**Crystals of four elements: formation energies**

Below are 13 crystals of four elements with their formation energies. The values come from calculations with PBEsol, run in GPAW 26.7.0. The mean atomic mass is not a calculated result. It follows from the formula. These calculations do not show whether all of these crystals can be made. Some exist only on paper.

| crystal | structure | formation energy (eV/atom) | mean atomic mass (u) |
|---|---|---|---|
| TaAlP2Cl2 | P2/m | −0.44 | 56.8 |
| GePb2Se2S | Immm | −0.41 | 112.8 |
| NbAlP2Cl2 | P2/m | −0.52 | 42.1 |
| GaTlTeSe | P4_2/mcm | −0.42 | 120.2 |
| Ge4Sn5PbC2 | C2 | 0.52 | 92.9 |
| LuMgAl3In3 | P-4m2 | −0.14 | 78.1 |
| Sc2TiN2O2 | P-6m2 | −2.24 | 28.3 |
| Al2Ga2InSb5 | C2 | −0.12 | 91.7 |
| AlInB2Sb4 | Cm | 0.38 | 81.3 |
| Ba3Ru2PbO9 | P-3m1 | −1.81 | 64.4 |
| InNi2AuBi | P3m1 | −0.08 | 127.6 |
| MgCu2SeS2 | P3m1 | −0.51 | 49.1 |
| Ta4V2C3N3 | P-62m | −0.75 | 75.3 |

The formation energy is highest for Ge4Sn5PbC2 (0.52 eV/atom) and lowest for Sc2TiN2O2 (−2.24 eV/atom). Crystals with a higher formation energy mostly have a higher mean atomic mass. The tendency does not hold for AlInB2Sb4 and GaTlTeSe. The formation energy of AlInB2Sb4 is higher (0.38 eV/atom, against −0.42 eV/atom for GaTlTeSe). Its mean atomic mass is lower (81.3 u, against 120.2 u). Compare also TaAlP2Cl2 with Ta4V2C3N3. TaAlP2Cl2 has the higher formation energy of the two (−0.44 eV/atom and −0.75 eV/atom). Even so, the mean atomic mass of TaAlP2Cl2 is lower: 56.8 u, against 75.3 u for Ta4V2C3N3. Among the crystals, 4 contain indium. On average, their formation energy is 0.01 eV/atom. The remaining crystals average −0.73 eV/atom.